**Crystals that contain sulfur: densities of states near the Fermi level**

For 7 crystals that contain sulfur, densities of states near the Fermi level were calculated with TPSS, using VASP 6.6.1. The results are collected below. All structures were taken from an earlier relaxation with LDA. The mean atomic mass needs no calculation, since it follows from each formula.

| crystal | mean atomic mass (u) | DOS within 0.2 eV of the Fermi level (states/eV per atom) |
|---|---|---|
| Hg2TeS (R3m) | 140.2 | 0.06 |
| InGeBiS4 (I-4m2) | 75.0 | 0.11 |
| Cd4GeTe2S3 (I4mm) | 87.4 | 0.12 |
| Cd4SnTe2S3 (I4mm) | 92.0 | 0.17 |
| FeHS2 (Pnnm) | 30.2 | 0.28 |
| Sr2TiMnS6 (Fm-3m) | 47.0 | 0.31 |
| VCoS4 (Cmmm) | 39.7 | 0.61 |

No crystal in the table exceeds the density of states near the Fermi level of VCoS4, 0.61 states/eV per atom, and none falls below that of Hg2TeS, 0.06 states/eV per atom. In general, the mean atomic mass decreases as the density of states near the Fermi level increases, though not in every case. The trend does not always hold. Cd4SnTe2S3 has a higher density of states near the Fermi level than InGeBiS4 (0.17 states/eV per atom against 0.11 states/eV per atom), yet its mean atomic mass is higher: 92.0 u compared with 75.0 u.